The densities of states near the Fermi level of 9 crystals that contain tantalum were calculated with r2SCAN, using Quantum ESPRESSO, and are given in the table. Geometries come from an earlier relaxation with PBE. The mean atomic mass column comes from the formula, not from the calculations.

```
crystal,structure,mean atomic mass (u),DOS within 0.2 eV of the Fermi level (states/eV per atom)
TaRu,P4/mmm,141.01,0.985
Ta2Ni,I4/mcm,140.20,0.939
ZrTaSi2,Pmc2_1,82.09,0.412
TaAlCo2,P4/mmm,81.45,0.698
TaO2,rutile,70.98,0.411
HfTaO4,P-4m2,70.57,0.695
HfTi2TaN4,P2/m,63.90,0.416
Ti2TaVSi4,Pmmm,55.00,0.482
Sr2TiTaO6,P4/mmm,50.01,0.210
```

TaRu has the highest density of states near the Fermi level at 0.985 states/eV per atom. Sr2TiTaO6 has the lowest density of states near the Fermi level at 0.210 states/eV per atom. On the whole, mean atomic mass follows density of states near the Fermi level: the higher the density of states near the Fermi level, the higher the mean atomic mass, with exceptions.

HfTaO4 and ZrTaSi2 go against this: HfTaO4 has the higher density of states near the Fermi level (0.695 states/eV per atom against 0.412 states/eV per atom) but the lower mean atomic mass (70.57 u against 82.09 u). A further exception is Ti2TaVSi4 versus TaO2. Despite the higher density of states near the Fermi level of Ti2TaVSi4, 0.482 states/eV per atom against 0.411 states/eV per atom, its mean atomic mass is lower, 55.00 u against 70.98 u. Mean density of states near the Fermi level: 0.369 states/eV per atom for the 3 crystals that contain titanium, 0.690 states/eV per atom for the others.